Here we turn to 9 crystals of space group Pm. Their Young's modulus and density, as calculated with PET-OMat-S in UPET 0.3.1, are listed in the table that follows.

| crystal | Young's modulus (GPa) | density (g/cm³) |
|---|---|---|
| AlIn7Sb2P6 | 69 | 4.68 |
| AlGa3Sb2As2 | 82 | 4.89 |
| Sc3B5As7P | 88 | 4.49 |
| Al8As5P3 | 105 | 3.15 |
| Al3In3Co2Cu2 | 131 | 6.75 |
| PdPtSi | 134 | 12.42 |
| HfSi2GeSn2N8 | 135 | 5.56 |
| GaIn3N4 | 162 | 6.54 |
| Mn3Fe2Ni4Pt3 | 258 | 12.63 |

In most cases, a crystal with a higher density also has a higher Young's modulus, though this should be read as a tendency rather than a strict rule. Looking closely, AlIn7Sb2P6 and Al8As5P3 do not fit the pattern. The density is 4.68 g/cm³ for AlIn7Sb2P6 and 3.15 g/cm³ for Al8As5P3, while the Young's modulus is 69 GPa for AlIn7Sb2P6 and 105 GPa for Al8As5P3, so the Young's modulus of AlIn7Sb2P6 is lower. The Young's modulus is highest for Mn3Fe2Ni4Pt3, where it reaches 258 GPa, and lowest for AlIn7Sb2P6, where it comes to 69 GPa.